### Distance to the site's neighbours and change in volume per atom of point defects in crystals that contain silicon

Below are 11 point defects in crystals that contain silicon. For each one the distance to the site's neighbours and change in volume per atom were calculated with PET-OMat-S, using UPET.

<table>
<tr><th>crystal</th><th>crystal structure</th><th>defect</th><th>mean distance to neighbours (Å)</th><th>change in volume (%)</th></tr>
<tr><td>SiGeO4</td><td>Cmmm</td><td>12.5% N, +1% biaxial strain in the (001) plane</td><td>1.883</td><td>1.06</td></tr>
<tr><td>Ni2SiO4</td><td>spinel</td><td>Sn-doped, cell of 28 atoms</td><td>1.971</td><td>5.03</td></tr>
<tr><td>TaSiC2</td><td>P6_3mc</td><td>Fe-doped, cell of 32 atoms</td><td>1.992</td><td>0.25</td></tr>
<tr><td>Y2Si2O7</td><td>C2/m</td><td>Sc-doped, cell of 33 atoms</td><td>2.149</td><td>-2.16</td></tr>
<tr><td>SiO2</td><td>I-4m2</td><td>10% Bi</td><td>2.150</td><td>3.01</td></tr>
<tr><td>Si2Ge5C</td><td>P3m1</td><td>5% In</td><td>2.177</td><td>1.40</td></tr>
<tr><td>CaMnSi</td><td>P4/nmm</td><td>25% Al</td><td>2.489</td><td>3.69</td></tr>
<tr><td>SiGe</td><td>zinc blende</td><td>3.7% In</td><td>2.574</td><td>1.17</td></tr>
<tr><td>SiGe3</td><td>Cm</td><td>Sb-doped, cell of 32 atoms</td><td>2.635</td><td>1.82</td></tr>
<tr><td>YSi3</td><td>I4/mmm</td><td>As-doped, cell of 32 atoms</td><td>2.707</td><td>0.87</td></tr>
<tr><td>PdPtSiGe</td><td>Pm</td><td>Au-doped, cell of 32 atoms</td><td>2.776</td><td>0.87</td></tr>
</table>

Sort the crystals by distance to the site's neighbours. The change in volume per atom then rises and falls without a clear trend. The distance to the site's neighbours ranges from 1.883 Å for SiGeO4 with 12.5% N to 2.776 Å for Au-doped PdPtSiGe. The mean distance to the site's neighbours is 2.038 Å for the 4 crystals that contain oxygen. For the others it is 2.479 Å. A similar distance to the site's neighbours does not mean a similar change in volume per atom. Sc-doped Y2Si2O7 and Si2Ge5C with 5% In show this. Their distance to the site's neighbours values are 2.149 Å and 2.177 Å. Their change in volume per atom values are -2.16 % and 1.40 %.